Calculations with optB86b-vdW in VASP supplied the band gap and mean nearest-neighbour distance shown here for 10 crystals with the zinc-blende structure.

```
crystal  band gap (eV)  mean nearest-neighbour distance (Å)
InAs              0.00                               2.6603
ZrTe              0.00                               2.8027
CdTe              0.56                               2.8388
GeSn              0.00                               2.6675
GaGe              0.00                               2.4854
AlAs              1.48                               2.4721
InSb              0.00                               2.8480
SnAs              0.00                               2.7731
CdSe              0.43                               2.6627
TaN               0.00                               2.0538
```

At 2.8480 Å, the mean nearest-neighbour distance of InSb is the largest listed. TaN sits at the other end with 2.0538 Å. Here, band gap and mean nearest-neighbour distance show no consistent connection.